Density and volume per atom in crystals that contain tin, calculated values

Below are 10 crystals that contain tin. The columns give their density and volume per atom. These values come from MACE-MPA-0 calculations in MACE. The mean atomic mass is not a calculated result. It follows from the formula.

```
crystal                density (g/cm³)  volume per atom (Å³)  mean atomic mass (u)
GeSnO4 (P-42_1m)                  6.36                 11.11                  42.6
Ge2Sn3C (I-4m2)                   5.85                 24.28                  85.6
Ba2Sn (Pnma)                      5.01                 43.44                 131.1
IrSn (NiAs type)                 12.94                 19.95                 155.5
HfSnO4 (I4_1/a)                   8.59                 11.64                  60.2
SnPb3S4 (P4/mmm)                  6.75                 26.70                 108.6
LiMgAuSn (F-43m)                  7.70                 18.70                  86.7
CuAgSnSe3 (Cm)                    5.58                 26.15                  87.8
KNaLa2Sn4O12 (I4/mmm)             6.10                 13.70                  50.3
Hg2Sn2TeSeS2 (Pmm2)               7.01                 26.93                 113.7
```

Crystals with a higher mean atomic mass mostly have a larger volume per atom as well. This is a tendency, not a strict rule. IrSn and SnPb3S4 go against this tendency. IrSn has the higher mean atomic mass, 155.5 u against 108.6 u. Yet its volume per atom is smaller, 19.95 Å³ against 26.70 Å³. Ba2Sn has the largest volume per atom in the table, at 43.44 Å³. GeSnO4 has the smallest, at 11.11 Å³.